### Formation energy, lattice parameter a and density: calculated values for crystals of space group P-42m that contain antimony

For 8 crystals of space group P-42m that contain antimony, the formation energy, lattice parameter a and density were calculated with SevenNet-0 in SevenNet. The results are listed in the table below. The mean atomic mass is not a calculated result. It follows directly from the chemical formula.

```
crystal,mean atomic mass (u),formation energy (eV/atom),a (Å),density (g/cm³)
Al4SbAsP2,46,-0.46,5.69,3.268
Ga4SbAsP2,67,-0.31,5.68,4.791
Mg5CdSb4,72,-0.23,6.66,4.035
In4SbAsP2,90,-0.16,6.16,5.038
Zn2CdSb2,97,0.06,6.42,5.836
Zn5CdSb4,93,0.07,6.64,5.729
Zn2CdSb2P4,68,0.15,5.95,4.628
ZnCd2Sb2P4,73,0.16,6.21,4.706
```

Crystals with a higher mean atomic mass tend to have a larger lattice parameter a. The tendency does not hold for In4SbAsP2 and Mg5CdSb4. The mean atomic mass of In4SbAsP2, 90 u, is higher than that of Mg5CdSb4, 72 u, but its lattice parameter a, 6.16 Å, is smaller than the 6.66 Å of Mg5CdSb4.